Calculated with SevenNet-0 in SevenNet 0.13.0, the density and formation energy of 13 crystals that contain potassium are listed here. Mean atomic masses come from the formulas, not from the calculations.

<table>
<tr><th>crystal</th><th>structure</th><th>density (g/cm³)</th><th>formation energy (eV/atom)</th><th>mean atomic mass (u)</th></tr>
<tr><td>KBi2</td><td>cubic Laves</td><td>6.847</td><td>−0.32</td><td>152.4</td></tr>
<tr><td>K2TaNbO6</td><td>Pmm2</td><td>5.560</td><td>−2.59</td><td>44.8</td></tr>
<tr><td>KLi2AuO2</td><td>I4mm</td><td>5.138</td><td>−1.27</td><td>47.0</td></tr>
<tr><td>KScRu2O6</td><td>Amm2</td><td>5.060</td><td>−1.57</td><td>38.2</td></tr>
<tr><td>K2AuF4</td><td>C2/m</td><td>4.475</td><td>−1.95</td><td>50.2</td></tr>
<tr><td>KGaO2</td><td>P6_3/mmc</td><td>4.016</td><td>−1.43</td><td>35.2</td></tr>
<tr><td>K2BiSbF12</td><td>Cmmm</td><td>3.605</td><td>−2.36</td><td>39.8</td></tr>
<tr><td>K2YAuCl6</td><td>Fm-3m</td><td>3.099</td><td>−1.73</td><td>57.7</td></tr>
<tr><td>KBaH3</td><td>cubic perovskite</td><td>2.887</td><td>−0.16</td><td>35.9</td></tr>
<tr><td>K3AgH2N2</td><td>R3m</td><td>2.816</td><td>0.08</td><td>31.9</td></tr>
<tr><td>KLiF2</td><td>P4/mmm</td><td>2.253</td><td>−2.56</td><td>21.0</td></tr>
<tr><td>K3LaCl6</td><td>Fm-3m</td><td>2.048</td><td>−2.16</td><td>46.9</td></tr>
<tr><td>KAsCO</td><td>R3m</td><td>2.033</td><td>−0.45</td><td>35.5</td></tr>
</table>

Of all entries, K3AgH2N2 has the highest formation energy (0.08 eV/atom) and K2TaNbO6 the lowest (−2.59 eV/atom). Knowing the formation energy of a crystal here says little about its mean atomic mass. Split by whether they contain fluorine, the crystals give mean formation energies of −2.29 eV/atom for the 3 that do and −1.16 eV/atom for the others.